Calculations with SevenNet-0 in SevenNet yielded the formation energy, bulk modulus and Young's modulus of 14 crystals that contain lead, which are listed below.

```
crystal                 formation energy (eV/atom)  bulk modulus (GPa)  Young's modulus (GPa)
Ba2CaNb4PbO12 (I4/mmm)                       −2.57               168.9                    159
HfRuPb2O6 (C2/m)                             −1.77               166.8                    159
TiPbSeO2 (P4/mmm)                            −1.60               117.4                    135
CaPbB4C4 (I422)                              −0.06               102.4                    104
La2SnPbO6 (R-3)                              −2.41                81.0                     93
Mn4Co8Pb3Sb (Pm-3m)                           0.16               171.2                     85
MgPbSeS (R3m)                                −0.90                59.0                     67
CdRh2GePb2 (Fmm2)                            −0.15                78.9                     58
Pb4SeS3 (Pm-3m)                              −0.54                48.4                     58
EuPbTe2 (R-3m)                               −1.06                32.8                     49
Ba6SnPbO2 (Fm-3m)                            −1.45                42.2                     42
Cs4SnPb3F12 (Im-3m)                          −2.50                40.0                     42
Rb2PbSeSO6 (R-3m)                            −1.45                26.9                     25
AuGe2Pb2 (Aea2)                               0.05                48.4                     18
```

The data suggest that the bulk modulus is generally higher in crystals whose Young's modulus is higher. An exception is EuPbTe2: its Young's modulus (49 GPa) is higher than that of AuGe2Pb2 (18 GPa), yet its bulk modulus (32.8 GPa) is lower than that of AuGe2Pb2 (48.4 GPa).